For 11 single layers that contain tellurium we now have ionisation energy, electron affinity and minimum direct gap, calculated at the r2SCAN level in VASP 6.6.1. They are all in the table. Before these calculations, all structures had been relaxed with r2SCAN+D3(BJ).

| crystal | ionisation energy (eV) | electron affinity (eV) | minimum direct gap (eV) |
|---|---|---|---|
| GaIn5Te3Se3 | 5.844 | 3.943 | 1.97 |
| Bi2TeSe2 | 6.164 | 4.684 | 1.66 |
| Bi2Te2S | 5.653 | 4.435 | 1.51 |
| Bi2Te2Se | 5.632 | 4.471 | 1.48 |
| WMoTe4 | 4.939 | 3.773 | 1.17 |
| Bi2Sb4Te3Se6 | 5.612 | 4.621 | 1.16 |
| Sb2Te3 | 5.084 | 4.149 | 1.08 |
| BiSb5Te9 | 5.123 | 4.192 | 1.04 |
| Sb4Te5Se | 5.010 | 4.252 | 0.99 |
| AsPTe3 | 4.614 | 4.073 | 0.86 |
| Hf2TeSeS2 | 5.165 | 5.002 | 0.32 |

The ionisation energy of Bi2TeSe2 is highest in the table at 6.164 eV, while that of AsPTe3 is lowest at 4.614 eV. In most cases the crystal with the higher ionisation energy also has the larger minimum direct gap. Compare Hf2TeSeS2 with WMoTe4: ionisation energy is 5.165 eV and 4.939 eV, minimum direct gap is 0.32 eV and 1.17 eV. So Hf2TeSeS2 has the higher ionisation energy but the smaller minimum direct gap. With ionisation energy values of 5.123 eV and 5.165 eV, BiSb5Te9 and Hf2TeSeS2 are almost level, yet their minimum direct gaps differ clearly (1.04 eV against 0.32 eV). The 5 crystals that contain bismuth have a mean ionisation energy of 5.637 eV. For the others the mean is 5.109 eV.